# Density, volume per atom, band gap and effective electron mass of crystals that contain sulfur

11 crystals that contain sulfur with their density, volume per atom, band gap and effective electron mass, calculated with PBE in VASP.

| crystal | structure | density (g/cm³) | volume per atom (Å³) | band gap (eV) | electron mass (mₑ) |
|---|---|---|---|---|---|
| KBS2 | R3m | 2.32 | 20.423 | 0.34 | 0.194 |
| TaAu3Se3S | R3m | 7.62 | 28.366 | 0.37 | 0.186 |
| Hg2Pb2Se3S | Pm | 7.46 | 30.170 | 0.40 | 0.139 |
| Cd2TeS | P-4m2 | 5.17 | 30.893 | 0.45 | 0.063 |
| HgPbS2 | P3m1 | 6.24 | 31.407 | 0.61 | 0.178 |
| KLiSO | P3m1 | 1.84 | 21.218 | 0.70 | 0.844 |
| Cs5AgSe2S | Cm | 3.86 | 46.060 | 0.86 | 0.324 |
| Al2CS | R3m | 2.59 | 15.710 | 0.92 | 0.333 |
| AlAuS2 | P6_3/mmc | 6.03 | 19.832 | 1.65 | 0.304 |
| Mg7Te2Se2S3 | Imm2 | 2.98 | 27.009 | 1.86 | 0.216 |
| LiScS2 | R3m | 2.06 | 23.384 | 1.92 | 1.834 |

Crystals with a larger effective electron mass mostly have a lower density. Against the trend, TaAu3Se3S has a larger effective electron mass than Cd2TeS, 0.186 mₑ against 0.063 mₑ, while its density of 7.62 g/cm³ is higher than the 5.17 g/cm³ of Cd2TeS. The same holds for Cs5AgSe2S against KBS2, where the effective electron mass is larger for Cs5AgSe2S (0.324 mₑ against 0.194 mₑ) while the density is higher (3.86 g/cm³ against 2.32 g/cm³). Density is highest for TaAu3Se3S (7.62 g/cm³) and lowest for KLiSO (1.84 g/cm³).

Calculated with PBE, band gaps usually come out smaller than in measurements.